Calculations with PET-OMat-S in UPET supplied the formation energy and mean nearest-neighbour distance shown below for 10 crystals of space group C222. Mean atomic masses are derived from the formulae, not from the calculations.

| crystal | mean atomic mass (u) | formation energy (eV/atom) | mean nearest-neighbour distance (Å) |
|---|---|---|---|
| Ga6AsP5 | 54.0 | -0.4023 | 2.3933 |
| TiNbSi3Ge | 49.6 | -0.4942 | 2.5771 |
| Hf3TaSi8 | 78.4 | -0.4661 | 2.6046 |
| HfTa2Si4Ge2 | 88.7 | -0.3934 | 2.6054 |
| Ga8AgPt | 86.1 | -0.1311 | 2.6328 |
| Ti2Al6Mo | 39.3 | -0.1848 | 2.6623 |
| TaNb2Ge6 | 89.2 | -0.3064 | 2.6826 |
| CoAuSn8 | 120.6 | -0.0858 | 2.7328 |
| NiAgSn8 | 111.6 | -0.0460 | 2.7541 |
| InGe2Sb3Se8 | 89.8 | -0.1884 | 2.8073 |

Crystals with a higher formation energy tend to have a larger mean nearest-neighbour distance as well, although the relation is not strict. One exception is Ga8AgPt: its formation energy of -0.1311 eV/atom is higher than the -0.3064 eV/atom of TaNb2Ge6, but its mean nearest-neighbour distance, 2.6328 Å, is smaller than that of TaNb2Ge6, 2.6826 Å.